The rows hold 13 crystals that contain cadmium. Their density and volume per atom are calculated values, obtained with PBE in VASP. The mean atomic mass was not computed. It is read off the chemical formula.

```
crystal              mean atomic mass (u)  density (g/cm³)  volume per atom (Å³)
ZnCdO2 (Pmc2_1)                        52              6.0                14.566
Cd2SnF6 (Cmmm)                         51              5.7                14.759
Cd4TeSeS2 (Pm)                         90              5.1                29.408
CdHg2 (I4/mmm)                        171             10.9                26.147
YCd4SbO4 (P4/mmm)                      72              6.5                18.554
Ba3Ta2CdO9 (P-3m1)                     69              7.6                15.041
CdNi6Hg2Pb3 (P-6m2)                   124             11.1                18.462
ZnCdO2 (Cm)                            52              6.0                14.593
HgCdTe2 (P2)                          142              7.3                32.208
Cd5Se3S2 (I-4m2)                       86              5.1                28.279
CaCdC2O6 (P2_1/c)                      27              3.6                12.682
Zn2CdAsP (P4mm)                        70              5.4                21.548
BaCd2As2 (P-3m1)                      102              6.0                28.447
```

The volume per atom of HgCdTe2 is the largest here, at 32.208 Å³. That of CaCdC2O6 is the smallest, at 12.682 Å³. Mean atomic mass and volume per atom go together, as a rule. A higher mean atomic mass mostly comes with a larger volume per atom. CdHg2 and Cd4TeSeS2 go against this. CdHg2 has the higher mean atomic mass (171 u against 90 u) but the smaller volume per atom (26.147 Å³ against 29.408 Å³).